For 13 crystals that contain bismuth, vdW-DF-C09 calculations in SIESTA 5.4.2 yield the densities of states near the Fermi level shown in the table. We relax all structures with PBE before these calculations. The formula alone sets the mean atomic mass, so this column is not a calculated result.

| crystal | structure | DOS within 0.2 eV of the Fermi level (states/eV per atom) | mean atomic mass (u) |
|---|---|---|---|
| LaMnBiAs | I4/mmm | 1.115 | 119.4 |
| TiFe2BiO6 | R3 | 0.809 | 46.5 |
| GaNi2Bi | Pmn2_1 | 0.623 | 99.0 |
| TiRu2BiO6 | R3 | 0.555 | 55.5 |
| Ba4BiSb | I4mm | 0.505 | 146.7 |
| BiVO4 | P-4m2 | 0.292 | 54.0 |
| BiSbO4 | P-4m2 | 0.286 | 65.8 |
| Nb2BiAsS4 | P-3m1 | 0.280 | 74.7 |
| NbSn2BiO6 | P4/mmm | 0.222 | 63.5 |
| NbPb2BiO6 | P4/mmm | 0.180 | 81.2 |
| Ca2NbBiO6 | P4/mmm | 0.140 | 47.8 |
| Sr2NbBiO6 | P4/mmm | 0.124 | 57.3 |
| Ba2NbBiO6 | P4/mmm | 0.112 | 67.3 |

In this set the mean atomic mass does not follow the density of states near the Fermi level in any clear way. Replacing one element by the next in its group lowers the density of states near the Fermi level each time: Ca2NbBiO6 0.140 states/eV per atom, Sr2NbBiO6 0.124 states/eV per atom, Ba2NbBiO6 0.112 states/eV per atom.